### Surface energy, electron affinity, ionisation energy and minimum direct gap of films that contain aluminium

The surface energy, electron affinity, ionisation energy and minimum direct gap of 15 films that contain aluminium are tabulated below. I obtained them from calculations with PBE, carried out in CP2K.

```
crystal            crystal structure    film  surface energy (J/m²)  electron affinity (eV)  ionisation energy (eV)  minimum direct gap (eV)
AlPO4(100)                       I-4   7.6 Å                  1.151                    4.70                    8.37                     3.67
AlGaO3(11-20)                    R-3   7.4 Å                  1.558                    4.85                    7.05                     2.20
Al2O3(0001)                     R-3c   8.8 Å                  1.565                    1.96                    6.75                     4.82
AlP(10-10)                  wurtzite   6.7 Å                  0.802                    4.08                    6.03                     2.27
AlInO3(11-20)                    R3m   9.8 Å                  1.179                    4.49                    5.74                     1.31
AlInCdO4(11-20)                  R3m   5.0 Å                  0.915                    4.75                    5.58                     0.88
Al5GaN6(10-10)                  P31m   4.7 Å                  2.296                    3.46                    5.37                     1.91
AlGa2In3N6(10-10)               P31m  15.2 Å                  1.110                    4.60                    5.32                     0.71
Al2GaSbAs2(010)                   Cm   6.3 Å                  0.618                    4.89                    5.15                     0.55
YSc2Al2N5(100)                  C2/m   9.2 Å                  2.710                    4.87                    5.09                     0.38
Al2GaP2N(100)                  I-4m2   5.5 Å                  0.947                    4.66                    4.87                     0.53
AlSb(110)                zinc blende  15.4 Å                  0.557                    4.25                    4.85                     1.28
Al3As2N(100)                   I-4m2   7.5 Å                  0.583                    4.10                    4.59                     0.49
Sc2AlN3(001)                    Immm  13.9 Å                  2.613                    2.68                    3.37                     0.69
Y2ScAlN4(11-20)                  R3m   4.9 Å                  2.302                    2.89                    3.31                     0.42
```

The minimum direct gap ranges from 0.38 eV for YSc2Al2N5(100) to 4.82 eV for Al2O3(0001). In general, a higher ionisation energy goes with a larger minimum direct gap in this set, with some exceptions. Not every crystal fits. Compared with Sc2AlN3(001), YSc2Al2N5(100) has a higher ionisation energy (5.09 eV versus 3.37 eV) but a smaller minimum direct gap (0.38 eV versus 0.69 eV). Al2GaSbAs2(010) and AlSb(110) are a second exception: Al2GaSbAs2(010) has the higher ionisation energy (5.15 eV against 4.85 eV), yet its minimum direct gap of 0.55 eV is smaller than the 1.28 eV of AlSb(110). Crystals that contain oxygen (5 of them) average 2.58 eV in minimum direct gap, while the remaining ones average 0.92 eV.